# Crystals that contain arsenic: computed mean nearest-neighbour distance and formation energy

For 15 crystals that contain arsenic, mean nearest-neighbour distance and formation energy were calculated with PBE+D3(BJ) in SIESTA. The table sums up what came out.

```
crystal          structure  mean nearest-neighbour distance (Å)  formation energy (eV/atom)
In4Sb2AsP              I-4                                 2.66                     -0.1136
Al4Sb3As             P-43m                                 2.57                     -0.1593
Mg3As2O8            P2_1/c                                 1.80                     -1.9131
CsRb3As4O8              Pm                                 2.07                     -1.5222
Cs3RbAs4O8              Pm                                 2.09                     -1.5254
AlGa3In2As6           P3m1                                 2.51                     -0.2793
Al2In3Bi2As3           R3m                                 2.64                     -0.0590
Al6Sb3As2P            P31m                                 2.49                     -0.2336
GaIn3Sb2As2           Pmm2                                 2.65                     -0.1156
Al2Ga2In4Sb3As5       Amm2                                 2.58                     -0.1782
BiAsTe2Se              R3m                                 2.96                     -0.1819
In4As3P                R3m                                 2.63                     -0.1956
In2AsP                 R3m                                 2.59                     -0.1893
In3SbAsP                Cm                                 2.63                     -0.0978
Ga4InAs5               R3m                                 2.49                     -0.2872
```

Sorting by mean nearest-neighbour distance mostly sorts by formation energy as well: crystals with a larger mean nearest-neighbour distance generally show a higher formation energy. The trend breaks for BiAsTe2Se and In3SbAsP. With 2.96 Å against 2.63 Å, the mean nearest-neighbour distance of BiAsTe2Se is larger, while its formation energy of -0.1819 eV/atom is lower than the -0.0978 eV/atom of In3SbAsP. A further case is In4As3P. With 2.63 Å, it has the larger mean nearest-neighbour distance compared with 2.57 Å for Al4Sb3As, yet its formation energy of -0.1956 eV/atom is lower than the -0.1593 eV/atom found for Al4Sb3As. Al2In3Bi2As3 comes out on top for formation energy with -0.0590 eV/atom, while Mg3As2O8 sits at the bottom with -1.9131 eV/atom.